# Densities of crystals of space group R-3m: calculated values

Using CP2K and LDA, we determined the densities of 8 crystals of space group R-3m. The table summarizes these results. The mean atomic mass was not a result of the calculations but followed from the chemical formula.

| crystal | density (g/cm³) | mean atomic mass (u) |
|---|---|---|
| Zr2Al4C5 | 4.59 | 31.86 |
| CdBr2 | 5.49 | 90.74 |
| FeS | 5.71 | 43.95 |
| Ni3O2 | 6.72 | 41.62 |
| Zr5C2N3 | 7.26 | 52.22 |
| Bi2Se2S | 7.68 | 121.59 |
| CoNiSn4 | 8.73 | 98.74 |
| Bi | 10.24 | 208.98 |

The density ranged from 4.59 g/cm³ for Zr2Al4C5 to 10.24 g/cm³ for Bi. Across the table, the mean atomic mass and the density mostly increased together. Against this tendency, the mean atomic mass of CdBr2 (90.74 u) exceeded that of Ni3O2 (41.62 u), while the density of CdBr2, at 5.49 g/cm³, was lower than that of Ni3O2, at 6.72 g/cm³. Density is the mean atomic mass divided by the volume per atom. For CdBr2, the volume per atom of 27.5 Å³, against 10.3 Å³ for Ni3O2, was large enough to make it the less dense crystal even though its atoms were heavier.